**Films that contain arsenic: surface energy and mean nearest-neighbour distance**

Calculations with PET-OMat-S in UPET gave the surface energy and mean nearest-neighbour distance of 10 films that contain arsenic, which are listed in the table.

| crystal | crystal structure | film | surface energy (J/m²) | mean nearest-neighbour distance (Å) |
|---|---|---|---|---|
| In3AsP2(11-20) | P3m1 | 6.3 Å | 0.6 | 2.580 |
| Ga2BAs3(100) | Imm2 | 5.7 Å | 0.6 | 2.214 |
| SnAs(110) | rock salt | 8.1 Å | 0.4 | 2.756 |
| TaNb3As2P2(010) | Cm | 8.4 Å | 2.4 | 2.505 |
| BaNi2As2(010) | C2/m | 8.4 Å | 0.5 | 2.501 |
| Sc5As4Se(110) | I4/m | 12.1 Å | 1.1 | 2.632 |
| AlGa3As2P2(11-20) | R3m | 3.9 Å | 0.5 | 2.359 |
| Ga3AsP2(010) | Imm2 | 5.9 Å | 0.8 | 2.387 |
| SrCo2As2(101) | I4/mmm | 7.4 Å | 0.8 | 2.444 |
| AlGa2In2As5(11-20) | R3m | 8.2 Å | 0.5 | 2.509 |

In this set, the mean nearest-neighbour distance did not follow the surface energy in any clear way.